The table below lists band gap, ionisation energy and electron affinity for 13 single layers, calculated with LDA in Quantum ESPRESSO. All structures had been relaxed with PBEsol before these calculations.

```
crystal      band gap (eV)  ionisation energy (eV)  electron affinity (eV)
MoS3                   0.5                   6.266                    5.73
WMoO4                  1.2                   6.856                    5.69
ZnGeCl6                2.5                   7.839                    5.31
HfPtS4                 1.2                   6.251                    5.05
Hf2Pt2Se3S5            0.9                   5.871                    5.00
SiP                    1.6                   5.920                    4.29
Si3AsP2                1.5                   5.759                    4.29
Si3As2P                1.4                   5.568                    4.20
W2MoS6                 1.8                   6.016                    4.17
InTe                   1.6                   5.667                    4.09
SiAs                   1.5                   5.523                    4.07
W2MoTe6                1.2                   5.016                    3.84
W2MoSe6                1.6                   5.443                    3.84
```

Crystals with a higher ionisation energy mostly have a larger electron affinity as well. W2MoS6 and Si3AsP2 do not fit this pattern. Ionisation energy is higher for W2MoS6 (6.016 eV against 5.759 eV), while its electron affinity is smaller (4.17 eV against 4.29 eV). Another exception: ZnGeCl6 has a higher ionisation energy than MoS3 (7.839 eV versus 6.266 eV), while its electron affinity is smaller (5.31 eV versus 5.73 eV).